# Data brief on crystals that contain mercury: mean nearest-neighbour distance, effective hole mass and formation energy

This brief covers 8 crystals that contain mercury. The mean nearest-neighbour distance, effective hole mass and formation energy in the table come from my PBEsol calculations in GPAW 26.7.0.

```
crystal   structure  mean nearest-neighbour distance (Å)  hole mass (mₑ)  formation energy (eV/atom)
Ga2HgSe4        I-4                               2.4662            0.22                       -0.50
ZnHgS2        P-4m2                               2.3877            0.17                       -0.51
Ag2HgI4       P-42m                               2.8017            0.46                       -0.43
Mg5HgS6        P3m1                               2.4578            0.49                       -1.23
MgHgS2        P-4m2                               2.4735            0.35                       -0.82
CdHg2Te3         C2                               2.7432            0.50                       -0.18
Zn2HgTe3       P3m1                               2.6521            0.09                       -0.31
Cd5HgS6        P3m1                               2.5221            0.28                       -0.57
```

Of all entries, CdHg2Te3 shows the highest formation energy, -0.18 eV/atom. At the other end is Mg5HgS6, with -1.23 eV/atom. Crystals with a higher formation energy mostly have a larger mean nearest-neighbour distance as well, though not in every case. Compare Ga2HgSe4 with Cd5HgS6: Ga2HgSe4 has the higher formation energy (-0.50 eV/atom versus -0.57 eV/atom), but a mean nearest-neighbour distance (2.4662 Å) that is smaller than that of Cd5HgS6 (2.5221 Å). A second exception: ZnHgS2 has the higher formation energy (-0.51 eV/atom against -0.82 eV/atom for MgHgS2), yet its mean nearest-neighbour distance is smaller (2.3877 Å against 2.4735 Å).